Computed values of mean nearest-neighbour distance and density for crystals of space group P6_3/mmc

We start with 11 crystals of space group P6_3/mmc. Their mean nearest-neighbour distance and density were calculated with PET-OMat-S in UPET, and the table shows the results.

```
crystal  mean nearest-neighbour distance (Å)  density (g/cm³)
K3P                                     3.32             1.70
PrAuSn                                  2.96             9.72
LuOs2                                   2.76            17.43
SrRhAs                                  2.74             6.18
LaSeF                                   2.70             6.11
NbCo3                                   2.50             9.27
TaCo2                                   2.50            13.08
NiPdSi                                  2.43             8.43
Ta2GaC                                  2.34            12.74
Pt5B4                                   2.17            15.86
Ba3ReH7                                 2.11             4.91
```

- There is no obvious tendency connecting mean nearest-neighbour distance and density in this table, so one cannot be used to guess the other.
- At one end of the range is LuOs2, whose density is highest in the table at 17.43 g/cm³, and at the other end is K3P, whose density is lowest, at 1.70 g/cm³.
- In mean nearest-neighbour distance, LuOs2 and SrRhAs hardly differ (2.76 Å and 2.74 Å). In density, on the other hand, they are clearly different (17.43 g/cm³ and 6.18 g/cm³).